Table of estimated Vickers hardness, transverse speed of sound, lattice parameter a and Poisson's ratio for crystals of space group Amm2 that contain arsenic

For 6 crystals of space group Amm2 that contain arsenic, estimated Vickers hardness, transverse speed of sound, lattice parameter a and Poisson's ratio were computed using MACE-MPA-0+D3(BJ) in MACE 0.3.16, and the results are collected below.

| crystal | estimated Vickers hardness (GPa) | transverse speed of sound (km/s) | a (Å) | Poisson's ratio |
|---|---|---|---|---|
| GaIn3As4 | 3.27 | 2.0 | 4.26 | 0.3343 |
| In4AsP3 | 3.90 | 2.3 | 4.22 | 0.3324 |
| GaIn3As3P | 3.52 | 2.1 | 4.21 | 0.3285 |
| GaIn3As2P2 | 3.89 | 2.3 | 4.19 | 0.3278 |
| Al4AsP3 | 6.24 | 3.9 | 3.88 | 0.3184 |
| Ga4AsP3 | 6.21 | 3.0 | 3.89 | 0.2879 |

Broadly, where the lattice parameter a is larger, the Poisson's ratio is higher too. Not every pair fits. Ga4AsP3 has 3.89 Å for the lattice parameter a and Al4AsP3 has 3.88 Å, but the Poisson's ratio of Ga4AsP3 (0.2879) is lower than that of Al4AsP3 (0.3184). At 4.26 Å, the lattice parameter a of GaIn3As4 is the largest in the set, while Al4AsP3 sits at the bottom with 3.88 Å. Down one group of the periodic table the lattice parameter a goes up step by step: Al4AsP3 3.88 Å, Ga4AsP3 3.89 Å, In4AsP3 4.22 Å.